# Mean nearest-neighbour distance and maximum zone-centre phonon frequency without LO shift for crystals of space group P-6m2

The table lists mean nearest-neighbour distance and maximum zone-centre phonon frequency without LO shift for 8 crystals of space group P-6m2, calculated with PET-OMat-S in UPET 0.3.1.

```
crystal	mean nearest-neighbour distance (Å)	max. phonon at Γ, no LO shift (cm⁻¹)
Ca2SbBr	3.0671	196.0
VCo2MoAs4	2.4172	296.0
Al9CdCoMo	2.6120	386.1
MgZnO2	2.0299	486.6
Cr4MoN5	2.0462	642.0
RhIr3	2.7216	214.3
TiMoC2	2.0720	641.2
OsBC	1.9547	1175.0
```

By and large, the crystals with the higher maximum zone-centre phonon frequency without LO shift are those with the smaller mean nearest-neighbour distance. Against this tendency, the maximum zone-centre phonon frequency without LO shift of Al9CdCoMo exceeds that of VCo2MoAs4 (386.1 cm⁻¹ against 296.0 cm⁻¹), while its mean nearest-neighbour distance is larger: 2.6120 Å against 2.4172 Å. Maximum zone-centre phonon frequency without LO shift ranges from 196.0 cm⁻¹ for Ca2SbBr to 1175.0 cm⁻¹ for OsBC.